## Calculated density of states near the Fermi level, density and volume per atom for crystals that contain gold

This table holds calculated values of density of states near the Fermi level, density and volume per atom for 9 crystals that contain gold. The calculations used PBE and were run in GPAW 26.7.0.

```json
[
  {"crystal": "Ni2AuSn (Heusler)", "DOS within 0.2 eV of the Fermi level (states/eV per atom)": 0.6, "density (g/cm³)": 12.030, "volume per atom (Å³)": 14.9},
  {"crystal": "Hf4CuAu (C2/m)", "DOS within 0.2 eV of the Fermi level (states/eV per atom)": 0.5, "density (g/cm³)": 13.567, "volume per atom (Å³)": 19.9},
  {"crystal": "AuPdSn2 (P-3m1)", "DOS within 0.2 eV of the Fermi level (states/eV per atom)": 0.4, "density (g/cm³)": 10.206, "volume per atom (Å³)": 22.0},
  {"crystal": "Au5Sb (R32)", "DOS within 0.2 eV of the Fermi level (states/eV per atom)": 0.3, "density (g/cm³)": 15.811, "volume per atom (Å³)": 19.4},
  {"crystal": "LiAuSn (P6_3/mmc)", "DOS within 0.2 eV of the Fermi level (states/eV per atom)": 0.3, "density (g/cm³)": 8.950, "volume per atom (Å³)": 20.0},
  {"crystal": "YAu2Si2 (I4/mmm)", "DOS within 0.2 eV of the Fermi level (states/eV per atom)": 0.2, "density (g/cm³)": 9.527, "volume per atom (Å³)": 18.8},
  {"crystal": "InAuSe (Cmme)", "DOS within 0.2 eV of the Fermi level (states/eV per atom)": 0.2, "density (g/cm³)": 6.240, "volume per atom (Å³)": 34.7},
  {"crystal": "InAuS (Cmme)", "DOS within 0.2 eV of the Fermi level (states/eV per atom)": 0.2, "density (g/cm³)": 6.063, "volume per atom (Å³)": 31.4},
  {"crystal": "CsNaAu2 (P4/mmm)", "DOS within 0.2 eV of the Fermi level (states/eV per atom)": 0.1, "density (g/cm³)": 7.371, "volume per atom (Å³)": 31.0}
]
```

In most pairs of crystals, the one with the higher density also has the higher density of states near the Fermi level. Au5Sb and Ni2AuSn go against this tendency. Au5Sb has the higher density (15.811 g/cm³ against 12.030 g/cm³), yet its density of states near the Fermi level, 0.3 states/eV per atom, is lower than that of Ni2AuSn, 0.6 states/eV per atom. The comparison of CsNaAu2 with InAuS gives one more exception. With 7.371 g/cm³, the density of CsNaAu2 is higher than the 6.063 g/cm³ of InAuS, but the density of states near the Fermi level of CsNaAu2 is lower, 0.1 states/eV per atom against 0.2 states/eV per atom. At the top of the density of states near the Fermi level range stands Ni2AuSn with 0.6 states/eV per atom. At the bottom stands CsNaAu2 with 0.1 states/eV per atom. The 3 crystals that contain tin have a mean density of states near the Fermi level of 0.4 states/eV per atom, the others one of 0.2 states/eV per atom.

Volumes from PBE are usually slightly larger than measured ones, which makes the densities slightly too low.